# Crystals of space group Imma that contain lead and their lattice parameter b, lattice parameter c, density of states near the Fermi level and volume per atom

This covers 6 crystals of space group Imma that contain lead. For each one the table gives lattice parameter b, lattice parameter c, density of states near the Fermi level and volume per atom, calculated with LDA in VASP.

| crystal | b (Å) | c (Å) | DOS within 0.2 eV of the Fermi level (states/eV per atom) | volume per atom (Å³) |
|---|---|---|---|---|
| AgPtPb | 5.63 | 7.40 | 0.6 | 19.2 |
| AlPtPb | 6.09 | 6.64 | 0.3 | 18.9 |
| MgPtPb | 6.12 | 6.96 | 0.3 | 19.8 |
| CdPtPb | 6.22 | 7.11 | 0.4 | 20.7 |
| HgPtPb | 6.46 | 7.09 | 0.4 | 21.3 |
| InPtPb | 6.61 | 6.85 | 0.3 | 21.5 |

There is a rough trend. A larger volume per atom mostly comes with a larger lattice parameter b. AgPtPb and AlPtPb go against this. AgPtPb has the larger volume per atom of the two (19.2 Å³ against 18.9 Å³), but its lattice parameter b is smaller: 5.63 Å against 6.09 Å.